# Results for crystals of space group R3m that contain sulfur: longitudinal speed of sound and transverse speed of sound

Below are longitudinal speed of sound and transverse speed of sound of 16 crystals of space group R3m that contain sulfur, all computed with PET-MAD-S 1.6+D3(BJ) using UPET.

| crystal | longitudinal speed of sound (km/s) | transverse speed of sound (km/s) |
|---|---|---|
| Cd3Hg2Se2S3 | 3.4 | 1.451 |
| Zn2Cd3Te3S2 | 3.5 | 1.521 |
| ZnCd3Te3S | 3.4 | 1.611 |
| ZnHgSeS | 3.6 | 1.712 |
| Zn2Hg2SeS3 | 3.7 | 1.749 |
| ZnCd3TeS3 | 4.0 | 1.889 |
| Zn2CdHgS4 | 4.2 | 1.935 |
| Zn2Cd3Se2S3 | 4.2 | 1.964 |
| Zn2Cd2SeS3 | 4.4 | 2.090 |
| Zn4HgSe2S3 | 4.3 | 2.199 |
| BeCdSeS | 4.7 | 2.500 |
| MgZn4Se2S3 | 5.0 | 2.591 |
| Mg2Zn3SeS4 | 5.3 | 2.707 |
| ZnS | 5.4 | 2.823 |
| Zn3Be2SeS4 | 5.9 | 3.235 |
| ZnAlPS | 6.4 | 3.581 |

Values of transverse speed of sound run from 1.451 km/s (Cd3Hg2Se2S3) up to 3.581 km/s (ZnAlPS). Broadly, a crystal with a higher transverse speed of sound also has a higher longitudinal speed of sound. An exception: ZnCd3Te3S has the higher transverse speed of sound (1.611 km/s against 1.521 km/s for Zn2Cd3Te3S2) but a lower longitudinal speed of sound (3.4 km/s against 3.5 km/s). Averaged over the 8 crystals that contain cadmium, the transverse speed of sound is 1.870 km/s. For the rest it is 2.575 km/s.